For 10 crystals of space group R3m, the table gives the shear modulus, Debye temperature, volume per atom and Poisson's ratio that VASP yields at the PBEsol level.

```
crystal      shear modulus (GPa)  elastic Debye temperature (K)  volume per atom (Å³)  Poisson's ratio
BiSb7                         25                            197                30.701             0.26
BiSb6As                       26                            204                29.699             0.27
ZnSnAs2                       28                            255                25.009             0.29
Al7Sb2As2P3                   37                            384                23.506             0.27
BeCd3SeS3                     23                            259                22.854             0.34
MgZn2CdS4                     23                            297                21.394             0.34
Ga4AsP3                       51                            405                20.701             0.24
AlB4Sb4N                      71                            455                16.687             0.23
B2SbAs                       100                            546                15.793             0.17
MgZn2CdO4                     32                            351                12.840             0.38
```

Crystals with a higher Poisson's ratio mostly have a lower shear modulus. An exception is MgZn2CdO4, whose Poisson's ratio of 0.38 is higher than that of BiSb7 (0.26), while its shear modulus, 32 GPa, is higher than that of BiSb7, 25 GPa. The Poisson's ratio ranges from 0.17 for B2SbAs to 0.38 for MgZn2CdO4. Splitting the table, we find a mean Poisson's ratio of 0.35 for the 3 crystals that contain cadmium and of 0.25 for all others.